### Calculated degree of spin polarisation near the Fermi level and maximum atomic spin moment of crystals that contain cobalt

For 15 crystals that contain cobalt, the degree of spin polarisation near the Fermi level and maximum atomic spin moment were calculated with rSCAN. The calculations were performed with GPAW 26.7.0, and the results are collected in the table. The structures used here were obtained from a previous relaxation with PBE. The mean atomic mass is not a calculated quantity. It follows directly from the chemical formula.

<table>
<tr><th>crystal</th><th>structure</th><th>mean atomic mass (u)</th><th>degree of spin polarisation (%)</th><th>max. spin moment of an atom (μB)</th></tr>
<tr><td>CoRh</td><td>R-3m</td><td>80.9</td><td>62.7</td><td>2.2</td></tr>
<tr><td>MnCoB2</td><td>Amm2</td><td>33.9</td><td>30.4</td><td>2.3</td></tr>
<tr><td>CoRh</td><td>WC type</td><td>80.9</td><td>48.9</td><td>2.2</td></tr>
<tr><td>Ga2Fe3Co3C</td><td>P4mm</td><td>55.1</td><td>16.8</td><td>2.8</td></tr>
<tr><td>CoAg</td><td>WC type</td><td>83.4</td><td>47.7</td><td>2.0</td></tr>
<tr><td>FeCo2</td><td>CdI2 type</td><td>57.9</td><td>62.0</td><td>2.8</td></tr>
<tr><td>Co3Ni2Ag</td><td>P-3m1</td><td>67.0</td><td>72.2</td><td>2.0</td></tr>
<tr><td>LaCo2As2</td><td>I4/mmm</td><td>81.3</td><td>5.9</td><td>1.0</td></tr>
<tr><td>CoPt</td><td>P4/mmm</td><td>127.0</td><td>61.6</td><td>2.2</td></tr>
<tr><td>FeCoB2</td><td>Amm2</td><td>34.1</td><td>27.2</td><td>1.5</td></tr>
<tr><td>CoCu2</td><td>I4/mmm</td><td>62.0</td><td>59.6</td><td>1.9</td></tr>
<tr><td>CoRh</td><td>CsCl type</td><td>80.9</td><td>76.6</td><td>2.3</td></tr>
<tr><td>TiTaCoRu</td><td>P4mm</td><td>97.2</td><td>45.1</td><td>1.6</td></tr>
<tr><td>AlCo</td><td>WC type</td><td>43.0</td><td>43.0</td><td>1.0</td></tr>
<tr><td>TiCo</td><td>CsCl type</td><td>53.4</td><td>66.2</td><td>1.3</td></tr>
</table>

Within this set, the degrees of spin polarisation near the Fermi level and maximum atomic spin moments show no evident correlation. The degree of spin polarisation near the Fermi level is highest for CoRh (CsCl type) (76.6 %) and lowest for LaCo2As2 (5.9 %).